Films that contain germanium, calculated ionisation energy, minimum direct gap and electron affinity

The table lists the ionisation energy, minimum direct gap and electron affinity of 8 films that contain germanium, calculated with RPBE in VASP. Before these calculations, each structure was relaxed with PBE.

```
crystal          crystal structure             film  ionisation energy (eV)  minimum direct gap (eV)  electron affinity (eV)
SiGeO4(001)                   P2/c            9.3 Å                     7.3                     3.19                    4.13
SiGe5(11-20)                  P3m1  4.0 Å, H-capped                     4.9                     2.15                    2.96
SiGe(110)              zinc blende  9.9 Å, H-capped                     4.5                     1.19                    3.33
Si2GeC(100)                 Pmn2_1            8.6 Å                     4.7                     0.78                    4.26
Ge2BiSbTe5(010)                 Cm           12.3 Å                     4.6                     0.71                    3.87
BeGeAs2(11-20)                 R3m            7.7 Å                     4.9                     0.66                    4.57
SiGe2Pb(11-20)                 R3m            4.2 Å                     4.6                     0.65                    4.20
SiGe2C3(010)                    Cm            9.6 Å                     4.5                     0.39                    4.34
```

BeGeAs2(11-20) has the largest electron affinity in the table (4.57 eV), SiGe5(11-20) the smallest electron affinity (2.96 eV). Crystals with a larger minimum direct gap mostly have a smaller electron affinity. SiGeO4(001) and SiGe(110) run against the tendency. SiGeO4(001) has the larger minimum direct gap, 3.19 eV against 1.19 eV, yet the larger electron affinity, 4.13 eV against 3.33 eV.